**Crystals that contain lead: minimum direct gaps**

We consider 20 crystals that contain lead. Their minimum direct gaps were calculated with VASP at the r2SCAN level and are listed below. All structures were first relaxed with PBE, and the calculations were then performed on them. The column with the mean atomic mass requires no calculation, since it is determined by the formula alone.

| crystal | structure | minimum direct gap (eV) | mean atomic mass (u) |
|---|---|---|---|
| GaPb3PO7 | P6_3mc | 2.947 | 69.52 |
| Pb2SeS | R-3m | 0.747 | 131.36 |
| RbPb2IO6 | Fm-3m | 2.290 | 72.28 |
| Ba2PbO4 | I4/mmm | 1.831 | 77.98 |
| Pb4TeSeS2 | R3m | 0.840 | 137.44 |
| Cs2SrPbCl6 | P4/mmm | 3.214 | 77.33 |
| SnPb4Te2Se3 | Cm | 0.670 | 143.96 |
| CaZrSnPbO6 | F-43m | 3.716 | 55.32 |
| ScPb2SbO6 | P4/mmm | 2.624 | 67.71 |
| NbGaPb2O6 | P4/mmm | 1.592 | 67.30 |
| CdPbTeSe | R3m | 1.179 | 131.55 |
| SrSn2PbO6 | I-42m | 2.287 | 62.82 |
| SrTi2PbO6 | I-42m | 2.323 | 48.65 |
| BaZrSnPbO6 | F-43m | 3.621 | 65.05 |
| ZrHfPb2O6 | P4/mmm | 2.787 | 78.01 |
| ZrTiPb2O6 | Amm2 | 2.715 | 64.95 |
| MgSnPb4S6 | P2/m | 0.316 | 97.01 |
| ZrTiPb2O6 | R3m | 3.171 | 64.95 |
| SrSn2PbO6 | Pmm2 | 2.513 | 62.82 |
| NbPb2BiO6 | Amm2 | 2.222 | 81.23 |

CaZrSnPbO6 shows the largest minimum direct gap in the table (3.716 eV), while the smallest belongs to MgSnPb4S6 (0.316 eV). As the minimum direct gap increases, the mean atomic mass mostly decreases.

Cs2SrPbCl6 and SrSn2PbO6 (I-42m) form an exception: with minimum direct gap values of 3.214 eV and 2.287 eV, the mean atomic mass of Cs2SrPbCl6 (77.33 u) is higher than that of SrSn2PbO6 (I-42m) (62.82 u). A mean minimum direct gap of 0.634 eV is found for the 3 crystals that contain sulfur, compared with 2.453 eV for the rest.